I computed change in volume per atom, maximum atomic spin moment and gap between filled and empty levels for 9 phosphorus-doped crystals with r2SCAN, using the unnamed code. The results are in the table.

```
crystal   crystal structure                     defect  change in volume (%)  max. spin moment of an atom (μB)  gap between filled and empty levels (eV)
AlHO2                  Pa-3  P-doped, cell of 32 atoms                  14.0                              0.18                                     1.529
Ba3MoO6                C2/m  P-doped, cell of 30 atoms                   4.5                              0.51                                     1.093
LiNbO3                  R3c  P-doped, cell of 40 atoms                   4.5                              0.44                                     1.084
NiCN2                  Cmcm  P-doped, cell of 32 atoms                   4.1                              1.54                                     0.945
YGaO3                P6_3cm  P-doped, cell of 30 atoms                   4.4                              0.30                                     0.819
Mg2V2O7                C2/m  P-doped, cell of 33 atoms                   4.6                              0.40                                     0.681
Sr3MoO6              P2_1/c  P-doped, cell of 40 atoms                   1.8                              0.53                                     0.212
Al4Bi2O9               Pbam  P-doped, cell of 30 atoms                   4.4                              0.44                                     0.000
Ag3SeNO3                R3c  P-doped, cell of 32 atoms                  -2.5                              0.23                                     0.000
```

- Of all entries, P-doped AlHO2 has the largest change in volume per atom (14.0 %) and P-doped Ag3SeNO3 the smallest (-2.5 %).
- The change in volume per atom and the gap between filled and empty levels tend to rise together in this table.
- Compare P-doped Mg2V2O7 and P-doped NiCN2. The change in volume per atom of P-doped Mg2V2O7 is larger (4.6 % against 4.1 %), but its gap between filled and empty levels, 0.681 eV, is smaller than that of P-doped NiCN2, 0.945 eV.